Calculated ionisation energy, surface energy and band gap for films with (11-20) faces

The following table gathers the ionisation energy, surface energy and band gap of 17 films with (11-20) faces. All values come from calculations with PBEsol, carried out in VASP.

| crystal | crystal structure | film | ionisation energy (eV) | surface energy (J/m²) | band gap (eV) |
|---|---|---|---|---|---|
| SrZn2P2(11-20) | P-3m1 | 8.1 Å | 3.89 | 0.75 | 1.19 |
| NaAgBrCl(11-20) | R3m | 4.1 Å | 5.84 | 0.22 | 2.70 |
| InTlS2(11-20) | R-3m | 7.7 Å | 5.51 | 0.35 | 0.96 |
| La2O3(11-20) | P-3m1 | 9.8 Å | 3.91 | 1.10 | 2.74 |
| Al2SbAs(11-20) | R3m | 10.5 Å | 5.00 | 0.64 | 0.42 |
| Zn5Te2Se2S(11-20) | R3m | 6.1 Å | 5.49 | 0.35 | 1.76 |
| Al4SbP3(11-20) | R3m | 9.9 Å | 4.98 | 0.74 | 0.27 |
| Al3In2Sb5(11-20) | R3m | 4.5 Å | 5.03 | 0.46 | 1.26 |
| InCuO2(11-20) | R-3m | 8.3 Å | 4.62 | 0.98 | 0.29 |
| AlAgTe2(11-20) | P3m1 | 6.6 Å | 5.17 | 0.18 | 0.51 |
| ScAlGaN3(11-20) | P3m1 | 6.4 Å | 4.69 | 1.66 | 1.95 |
| AlGa4As5(11-20) | R3m | 4.0 Å | 5.31 | 0.58 | 1.57 |
| KCaCO3F(11-20) | P-6m2 | 12.7 Å | 5.81 | 0.46 | 4.12 |
| Ga5As4P(11-20) | R3m | 4.0 Å | 5.29 | 0.57 | 1.56 |
| In2AsP(11-20) | R3m | 4.2 Å | 5.24 | 0.50 | 1.61 |
| MgTiIn2N4(11-20) | P-6m2 | 3.5 Å | 4.19 | 1.45 | 0.66 |
| VGaC2(11-20) | P6_3mc | 5.0 Å | 4.54 | 2.09 | 0.35 |

In the table, NaAgBrCl(11-20) has the highest ionisation energy and SrZn2P2(11-20) the lowest, with values of 5.84 eV and 3.89 eV respectively. In most cases, a crystal with a higher surface energy has a lower ionisation energy, though this should be read as a tendency rather than a strict rule.

KCaCO3F(11-20) is one case that doesn't fit. Its surface energy of 0.46 J/m² is higher than the 0.18 J/m² of AlAgTe2(11-20). Its ionisation energy of 5.81 eV is higher than the 5.17 eV of AlAgTe2(11-20). The crystals ScAlGaN3(11-20) and SrZn2P2(11-20) also go against the tendency. With 1.66 J/m² against 0.75 J/m², ScAlGaN3(11-20) has the higher surface energy of the two, but its ionisation energy (4.69 eV) is higher than the 3.89 eV of SrZn2P2(11-20). A similar surface energy does not guarantee a similar ionisation energy. For SrZn2P2(11-20) and Al4SbP3(11-20) the surface energy is 0.75 J/m² and 0.74 J/m², but the ionisation energy is 3.89 eV and 4.98 eV.